Here are 12 films with (100) faces that contain silicon, each with its mean nearest-neighbour distance and surface energy. The numbers come from calculations with SevenNet-0, run in SevenNet 0.13.0.

| crystal | crystal structure | film | mean nearest-neighbour distance (Å) | surface energy (J/m²) |
|---|---|---|---|---|
| BaSi(100) | Cmcm | 5.0 Å | 2.8188 | 0.4 |
| WMoSi4(100) | C2/m | 15.6 Å | 2.5810 | 1.2 |
| CaMnSi(100) | P4/nmm | 7.9 Å | 2.5035 | 0.9 |
| PdSi(100) | Pnma | 8.3 Å | 2.4762 | 1.1 |
| LaCoSi(100) | P4/nmm | 8.1 Å | 2.4634 | 1.0 |
| HfNiSi2(100) | Pmn2_1 | 3.8 Å | 2.4551 | 1.3 |
| ZrNiRuSi2(100) | I-4m2 | 5.8 Å | 2.4057 | 1.7 |
| Pt2SiGe(100) | Pmn2_1 | 3.6 Å | 2.3797 | 1.0 |
| TiCoSiGe(100) | Pmn2_1 | 7.6 Å | 2.3786 | 1.1 |
| Si2GeC(100) | Pmn2_1 | 6.5 Å | 1.9994 | 0.8 |
| SiO2(100) | rutile | 8.5 Å | 1.7439 | 1.1 |
| MgSiO3(100) | C2/m | 18.8 Å | 1.7167 | 0.1 |

Sorting the crystals by mean nearest-neighbour distance does not sort them by surface energy in any recognisable way.